# Computed elastic constant C44, elastic constant C33 and maximum zone-centre phonon frequency without LO shift of selected crystals that contain silicon

Listed here are 20 crystals that contain silicon together with their elastic constant C44, elastic constant C33 and maximum zone-centre phonon frequency without LO shift, each obtained from a PET-MAD-S 1.6 calculation in UPET.

| crystal | structure | C44 (GPa) | C33 (GPa) | max. phonon at Γ, no LO shift (cm⁻¹) |
|---|---|---|---|---|
| NaSr2SiCl | P4mm | 3 | 32 | 259 |
| Si3SnSe8 | P-4 | 24 | 40 | 462 |
| SiPb3 | P3m1 | 12 | 61 | 282 |
| CdSiPb | P6_3/mmc | 2 | 84 | 170 |
| CdSiAs2 | R3m | 25 | 115 | 434 |
| LaYSi | I4/mmm | 22 | 119 | 249 |
| Si5Sn3 | R3m | 31 | 126 | 459 |
| Si5Sn | R32 | 21 | 140 | 270 |
| SiGe11 | P3m1 | 33 | 147 | 384 |
| Si4Ge7Sn | P3m1 | 35 | 157 | 397 |
| YHfCu2Si4 | P4mm | 97 | 168 | 354 |
| Si2Ge2SnC | P3m1 | 47 | 190 | 742 |
| ZrHfSi2S8 | P422 | 49 | 200 | 494 |
| HfNbSiC | R3m | 92 | 266 | 614 |
| ZrTa2SiC4 | P3m1 | 82 | 289 | 800 |
| ZrSi3Ge2C2 | P3m1 | 20 | 311 | 839 |
| HfMoSiC | R3m | 97 | 333 | 633 |
| WSiGe | I4mm | 152 | 413 | 361 |
| NbSi2C3 | P3m1 | 77 | 425 | 856 |
| Si3Ge3N8 | R-3m | 189 | 646 | 913 |

The maximum zone-centre phonon frequency without LO shift and the elastic constant C33 tend to rise together: a higher maximum zone-centre phonon frequency without LO shift usually comes with a higher elastic constant C33. For Si3SnSe8 (maximum zone-centre phonon frequency without LO shift 462 cm⁻¹, elastic constant C33 40 GPa) and Si5Sn (maximum zone-centre phonon frequency without LO shift 270 cm⁻¹, elastic constant C33 140 GPa), the tendency fails: the higher maximum zone-centre phonon frequency without LO shift belongs to Si3SnSe8, yet its elastic constant C33 is lower. Si3Ge3N8 shows the highest maximum zone-centre phonon frequency without LO shift in the table (913 cm⁻¹), while the lowest belongs to CdSiPb (170 cm⁻¹). The 6 crystals that contain carbon have a mean maximum zone-centre phonon frequency without LO shift of 747 cm⁻¹, and the others one of 392 cm⁻¹.